For 12 crystals of three elements, the Fermi velocity and mean nearest-neighbour distance were calculated with rSCAN, using VASP 6.6.1, and the results are collected in the following table.

```
crystal            mean Fermi velocity (×10⁵ m/s)  mean nearest-neighbour distance (Å)
MgCdAg2 (Heusler)                          14.170                               2.8747
LiIn2Pt (Heusler)                          11.806                               2.8368
LiIn2Ir (Heusler)                           9.399                               2.8078
TaCoRu2 (P4/mmm)                            4.115                               2.6802
Al2NiAg (Heusler)                          11.014                               2.6177
LiAl2Rh (Heusler)                           8.518                               2.5930
Ti2SiGe (P-6m2)                             3.971                               2.5892
MnCo2Sb (Heusler)                           8.143                               2.5834
Al2NiRh (Heusler)                           5.061                               2.5389
Ti2GaN (R3m)                                3.637                               2.2483
Ti2SiN (R3m)                                5.768                               2.2215
TiMoN2 (P-6m2)                              2.182                               2.1469
```

The mean nearest-neighbour distance and the Fermi velocity rise together in most cases, though not in every pair of crystals. One departure concerns TaCoRu2 and MnCo2Sb. With a mean nearest-neighbour distance of 2.6802 Å, TaCoRu2 exceeds MnCo2Sb (2.5834 Å), while its Fermi velocity, at 4.115 ×10⁵ m/s, is lower than that of MnCo2Sb, at 8.143 ×10⁵ m/s. Within this set, the largest mean nearest-neighbour distance belongs to MgCdAg2 (2.8747 Å), while the smallest mean nearest-neighbour distance is found for TiMoN2 (2.1469 Å).